For 11 sheets that contain tungsten, the layer spacing and energy above the bulk were calculated with PET-OMAD-S+D3(BJ) using UPET, and the values are given below.

| crystal | form | layer spacing (Å) | energy above the bulk (J/m²) |
|---|---|---|---|
| WMo2Se4S2 | 2 layers | 6.09 | 0.90 |
| W2TeS3 | 2 layers | 6.26 | 0.96 |
| WMo2S6 | 2 layers | 5.83 | 0.92 |
| WMoSe4 | 2 layers | 6.23 | 0.92 |
| W2Mo2SeS7 | 2 layers | 5.90 | 0.92 |
| WTeS | 5 layers | 6.32 | 0.96 |
| W2SeS3 | 2 layers | 5.98 | 0.95 |
| WPBr | 2 layers | 6.26 | 1.05 |
| W3SeS5 | 2 layers | 5.94 | 0.94 |
| WSe2 | 4 layers | 6.24 | 0.96 |
| W2MoS6 | 2 layers | 5.85 | 0.94 |

- For WTeS a layer spacing of 6.32 Å was obtained, the largest in the set, and for WMo2S6 one of 5.83 Å, the smallest.
- Where the layer spacing is larger, the energy above the bulk is mostly higher too.
- This tendency is not followed by WMo2Se4S2 and W2MoS6. Although WMo2Se4S2 has the larger layer spacing (6.09 Å, compared with 5.85 Å for W2MoS6), its energy above the bulk of 0.90 J/m² is lower than the 0.94 J/m² of W2MoS6.